# Crystals of four elements: volume per atom, maximum zone-centre phonon frequency without LO shift, density and minimum optical phonon frequency

The table lists 11 crystals of four elements. For each, it gives the volume per atom, maximum zone-centre phonon frequency without LO shift, density and minimum optical phonon frequency. All values were calculated with PET-OMat-S in UPET.

| crystal | structure | volume per atom (Å³) | max. phonon at Γ, no LO shift (cm⁻¹) | density (g/cm³) | min. optical phonon at Γ (cm⁻¹) |
|---|---|---|---|---|---|
| MgSi2GeP4 | I-4 | 20.954 | 463.2 | 2.7 | 101.72 |
| TiAl2CoPt2 | Amm2 | 14.240 | 352.0 | 10.7 | 87.05 |
| NaCr2AgF8 | Immm | 14.479 | 544.1 | 3.7 | 80.38 |
| Ba2TaInO6 | Fm-3m | 14.796 | 778.8 | 7.5 | 60.38 |
| SrTiNi2Bi2 | R3m | 23.067 | 250.6 | 8.0 | 58.30 |
| Zn2Cd2TeSe3 | Fmm2 | 28.108 | 187.2 | 5.3 | 49.91 |
| ZrTi2TaSi4 | Pmm2 | 16.020 | 391.7 | 6.2 | 36.08 |
| MgZn3Te2Se2 | P3m1 | 27.581 | 296.5 | 4.8 | 18.78 |
| MgZrCu2O4 | P-6m2 | 12.480 | 521.0 | 5.1 | 13.10 |
| AlGa3InN5 | Cm | 10.229 | 621.0 | 6.8 | -68.17 |
| Li2VSbO6 | P4/m | 10.681 | 882.4 | 4.4 | -451.76 |

Among these crystals, Li2VSbO6 has the highest maximum zone-centre phonon frequency without LO shift. Zn2Cd2TeSe3 has the lowest one. There is an inverse trend here. Where the volume per atom is larger, the maximum zone-centre phonon frequency without LO shift is mostly lower. Ba2TaInO6 and MgZrCu2O4 break this trend. Ba2TaInO6 has the larger volume per atom of the two, 14.796 Å³ against 12.480 Å³. Yet its maximum zone-centre phonon frequency without LO shift is higher: 778.8 cm⁻¹ against 521.0 cm⁻¹. The table lists frequencies as negative numbers in some rows. By convention, a negative value marks an imaginary frequency. So the structure is not stable in this form.